**Density, mean nearest-neighbour distance and formation energy of crystals that contain ruthenium**

Each row of the table is one of 18 crystals that contain ruthenium. The columns hold density, mean nearest-neighbour distance and formation energy. These were obtained from calculations with MACE-MPA-0 in MACE 0.3.16.

```
crystal,density (g/cm³),mean nearest-neighbour distance (Å),formation energy (eV/atom)
In3Ru2Pb (Pmna),9.3,2.79,0.055
TaNbCoRu5 (Immm),12.0,2.74,-0.142
Ru3Mo (P-6m2),11.6,2.69,0.036
RuRe (CsCl type),16.1,2.68,0.548
NiPtRu6 (P-6m2),13.1,2.66,0.068
RhRu7 (P-6m2),12.1,2.65,0.005
RhRu5 (P-6m2),12.1,2.65,0.007
ZrRuSi2Ge2 (C2),7.0,2.64,-0.263
CoRu2Mo (P-6m2),10.9,2.60,0.111
Al2CoRu (I4/mmm),7.0,2.54,-0.641
NiIrRu2Ge2 (P-4m2),11.8,2.45,-0.109
Ba2RuPbO6 (P4/mmm),7.4,2.23,-1.827
BaSrZrRuO6 (Pmmm),6.0,2.21,-2.630
KLaNbRuO6 (F-43m),6.0,2.17,-2.379
RuWCN (P6_3mc),12.7,2.08,0.110
LiLaRu2O6 (Imm2),6.3,2.06,-1.847
NbRuN2 (P-6),8.4,2.04,-0.351
RuMoN (I-4m2),10.0,2.03,0.007
```

The formation energy and the density mostly rise together. Where the formation energy is higher, the density is usually higher too. Compare In3Ru2Pb with TaNbCoRu5. The formation energy is 0.055 eV/atom for In3Ru2Pb and -0.142 eV/atom for TaNbCoRu5, so it is higher for In3Ru2Pb. The density is 9.3 g/cm³ for In3Ru2Pb and 12.0 g/cm³ for TaNbCoRu5, which is lower for In3Ru2Pb. The mean formation energy is -2.171 eV/atom for the 4 crystals that contain oxygen and -0.040 eV/atom for all others. The formation energy is highest for RuRe (0.548 eV/atom) and lowest for BaSrZrRuO6 (-2.630 eV/atom).

Whether each crystal can be made is not determined by calculations of this kind. Some are known only on paper.